I calculated the elastic constant C12 and transverse speed of sound of 14 crystals of space group R3m with PET-OMAD-S, using UPET 0.3.1, and the values are collected in the table below.

```
crystal      C12 (GPa)  transverse speed of sound (km/s)
Si7GeSn2         46.72                               3.1
GaBAs2           47.66                               3.2
Al3Ga2As5        41.67                               2.9
Ti3VWC5         152.76                               4.6
Zn4CdTe5         31.58                               1.9
MgTe             32.55                               1.7
Ga2PN            64.14                               3.4
AlIn4Sb5         25.07                               2.0
Si3Ge7           42.54                               3.1
AlCuAg           86.00                               2.4
Ga3In4As2P5      41.80                               2.6
MoSiC2          132.34                               3.9
Ga7As3N4         81.29                               2.7
GaBP2            60.55                               4.1
```

I get the highest transverse speed of sound for Ti3VWC5 (4.6 km/s) and the lowest transverse speed of sound for MgTe (1.7 km/s). Where the transverse speed of sound is higher, the elastic constant C12 is mostly higher as well.

Compare Si7GeSn2 with AlCuAg. The transverse speed of sound of Si7GeSn2 is 3.1 km/s, that of AlCuAg 2.4 km/s, but the elastic constant C12 of Si7GeSn2, 46.72 GPa, is lower than that of AlCuAg, 86.00 GPa. GaBAs2 is another exception: its transverse speed of sound is higher than that of Ga7As3N4 (3.2 km/s against 2.7 km/s), yet its elastic constant C12 is lower (47.66 GPa against 81.29 GPa).